For 17 crystals of two elements, we calculated the volume per atom and c-axis product of resistivity and mean free path with PBEsol, using VASP 6.6.1. The results are collected in the table below.

| crystal | volume per atom (Å³) | c-axis product of resistivity and mean free path (×10⁻¹⁶ Ω m²) |
|---|---|---|
| FeCo (P-3m1) | 9.98 | 4.581 |
| VFe (CsCl type) | 11.45 | 5.260 |
| CoRu3 (R-3m) | 12.72 | 5.371 |
| NiMo (WC type) | 12.99 | 6.528 |
| CuPt (P4/mmm) | 13.27 | 8.490 |
| IrRu5 (R32) | 13.43 | 4.343 |
| NiAg (P4/mmm) | 13.44 | 8.733 |
| Ru5Mo (P-6m2) | 13.65 | 5.734 |
| Ge2O (CdI2 type) | 14.09 | 9.236 |
| AlRu (P3m1) | 14.14 | 23.495 |
| AgIr (WC type) | 15.22 | 13.706 |
| W2Mo (P-3m1) | 15.61 | 7.105 |
| VSe (NiAs type) | 16.68 | 7.056 |
| InAg2 (R-3m) | 18.73 | 9.977 |
| Zr2Ga (I4/mcm) | 19.73 | 8.893 |
| AgSb (WC type) | 22.08 | 11.242 |
| CaLa (P4/nmm) | 37.40 | 25.200 |

The largest c-axis product of resistivity and mean free path belongs to CaLa, at 25.200 ×10⁻¹⁶ Ω m². The smallest belongs to IrRu5, at 4.343 ×10⁻¹⁶ Ω m². The c-axis product of resistivity and mean free path and the volume per atom broadly follow each other in this table: where one is larger, the other is mostly larger. Compare AlRu and Zr2Ga: AlRu has a larger c-axis product of resistivity and mean free path, 23.495 ×10⁻¹⁶ Ω m² against 8.893 ×10⁻¹⁶ Ω m², and still its volume per atom of 14.14 Å³ is smaller than the 19.73 Å³ of Zr2Ga.